# Films with (001) faces: minimum direct gap, ionisation energy and electron affinity

We take 12 films with (001) faces and compare their minimum direct gap, ionisation energy and electron affinity, calculated with HSE06 using VASP 6.6.1. Before these calculations, the structures had been relaxed with PBEsol.

```
crystal        crystal structure                     film  minimum direct gap (eV)  ionisation energy (eV)  electron affinity (eV)
GeSnO4(001)                    –    8 Å, O at the surface                     2.54                    8.52                   5.987
TiO2(001)                   Pbcn                    7.3 Å                     3.63                    7.64                   4.016
AgCl(001)                      –  11 Å, Ag at the surface                     3.84                    6.40                   3.819
TiGeO4(001)              P-42_1m                   17.6 Å                     3.27                    6.86                   3.591
InI(001)                    Cmcm                    9.4 Å                     2.16                    5.45                   3.285
Sc3In2N5(001)                  –  11 Å, In at the surface                     1.37                    4.36                   3.258
Si(001)                  diamond          5.4 Å, H-capped                     2.78                    5.87                   3.100
NaTaO3(001)                 Pnma                   10.9 Å                     4.41                    7.43                   3.018
LiAlO2(001)             P4_12_12                    6.3 Å                     5.47                    7.53                   2.056
CsI(001)               rock salt                   15.3 Å                     4.92                    6.16                   1.246
AlN(001)               rock salt                   12.2 Å                     4.32                    5.56                   1.239
KCl(001)               rock salt                   15.6 Å                     6.25                    7.21                   0.968
```

On the whole, the crystals with a larger electron affinity are the ones with a smaller minimum direct gap. TiO2(001) breaks this: its electron affinity is larger than that of Sc3In2N5(001), 4.016 eV against 3.258 eV, yet its minimum direct gap is larger, 3.63 eV against 1.37 eV. Compare AgCl(001) with Si(001) as well. The electron affinity is larger for AgCl(001), 3.819 eV against 3.100 eV, yet the minimum direct gap of AgCl(001) is larger: 3.84 eV against 2.78 eV for Si(001). The largest minimum direct gap belongs to KCl(001), at 6.25 eV, and the smallest minimum direct gap to Sc3In2N5(001), at 1.37 eV.